The table below collects the calculated Debye temperature and band gap of 13 crystals of two elements, obtained with rev-vdW-DF2 in Quantum ESPRESSO 7.5. The mean atomic mass in the table is not a result of the calculations but follows from the formula.

```
crystal,structure,elastic Debye temperature (K),band gap (eV),mean atomic mass (u)
TlCl,Cmcm,107.5,2.3,119.91
SiSe2,I-42d,226.3,2.2,62.01
SnS,NiAs type,235.9,0.0,75.38
AlN,NiAs type,1085.2,4.8,20.49
PbTe,rock salt,180.8,0.8,167.40
PbS,NiAs type,208.3,0.0,119.63
PbSe,NiAs type,183.2,0.0,143.09
BP,wurtzite,1062.3,1.0,20.89
WS2,Pa-3,353.8,0.0,82.65
CdO,rock salt,341.4,0.0,64.20
CO,rock salt,1074.2,0.0,14.00
AlN,zinc blende,922.5,3.3,20.49
ZnO,P4_2/mnm,350.5,0.7,40.69
```

Where the mean atomic mass is higher, the Debye temperature is usually lower. An exception appears with WS2 and SiSe2. Although WS2 has the higher mean atomic mass (82.65 u against 62.01 u), its Debye temperature of 353.8 K is higher than the 226.3 K of SiSe2.

Between TlCl and AlN (NiAs type) lies the full spread in Debye temperature, from 107.5 K to 1085.2 K. The 3 crystals that contain lead have a mean Debye temperature of 190.8 K, the others one of 576.0 K.